The table lists substitution energy and maximum gap near the Fermi level for 9 antimony-doped crystals that contain tin. We compute every value with r2SCAN, running GPAW.

| crystal | crystal structure | defect | substitution energy (eV) | max. gap near the Fermi level (eV) |
|---|---|---|---|---|
| HfSn3S8 | R-3m | Sb-doped, cell of 24 atoms | 1.0 | 0.21 |
| GeSnTeS | R3m | Sb-doped, cell of 28 atoms | 0.7 | 0.31 |
| Si3Sn | R3m | Sb-doped, cell of 28 atoms | 0.5 | 0.39 |
| Si4Ge3Sn | Cm | Sb-doped, cell of 32 atoms | 0.6 | 0.46 |
| SiSn | zinc blende | Sb-doped, cell of 32 atoms | 1.0 | 0.51 |
| SnS2 | – | Sb-doped, sheet, cell of 36 atoms | 2.5 | 0.98 |
| SnC7 | P-43m | Sb-doped, cell of 32 atoms | 1.3 | 1.06 |
| NaSnN | P6_3mc | Sb-doped, cell of 24 atoms | 1.2 | 1.27 |
| SiGe2SnO8 | Imm2 | Sb-doped, cell of 36 atoms | 2.7 | 1.87 |

Substitution energy and maximum gap near the Fermi level tend to move together here: a higher substitution energy usually comes with a larger maximum gap near the Fermi level. Take Sb-doped HfSn3S8 and Sb-doped Si4Ge3Sn. The substitution energy of Sb-doped HfSn3S8 is higher, 1.0 eV against 0.6 eV, but its maximum gap near the Fermi level, 0.21 eV, is smaller than that of Sb-doped Si4Ge3Sn, 0.46 eV. The maximum gap near the Fermi level runs from 0.21 eV for Sb-doped HfSn3S8 up to 1.87 eV for Sb-doped SiGe2SnO8.

The defect energies we give are for neutral defects, with atoms exchanged with the pure elements.